For 8 crystals of space group Pc we tabulate the lattice parameter c, Young's modulus and lattice parameter b. These are computed results, obtained with PET-OMat-S+D3(BJ) using UPET.

| crystal | c (Å) | Young's modulus (GPa) | b (Å) |
|---|---|---|---|
| Zn2GeSnN4 | 8.489 | 203.68 | 5.6724 |
| Mg2SiSnN4 | 5.443 | 176.17 | 6.7521 |
| Mg2GeSnN4 | 5.650 | 175.96 | 6.7445 |
| Ga2Cu2SeS3 | 6.538 | 87.20 | 7.5980 |
| Sn2Se3S | 6.586 | 49.37 | 7.6118 |
| GeSeS | 6.206 | 41.31 | 7.7997 |
| NaIn2AgSe4 | 7.308 | 22.93 | 8.9667 |
| YInTe2Cl2 | 7.672 | 20.02 | 7.9930 |

The highest Young's modulus in the table belongs to Zn2GeSnN4, at 203.68 GPa, and the lowest to YInTe2Cl2, at 20.02 GPa. There is a tendency, rather than a strict rule, for a higher Young's modulus to accompany a smaller lattice parameter b. The trend does not hold for Mg2SiSnN4 and Mg2GeSnN4. Although the Young's modulus of Mg2SiSnN4 is higher (176.17 GPa against 175.96 GPa), its lattice parameter b of 6.7521 Å is larger than the 6.7445 Å of Mg2GeSnN4.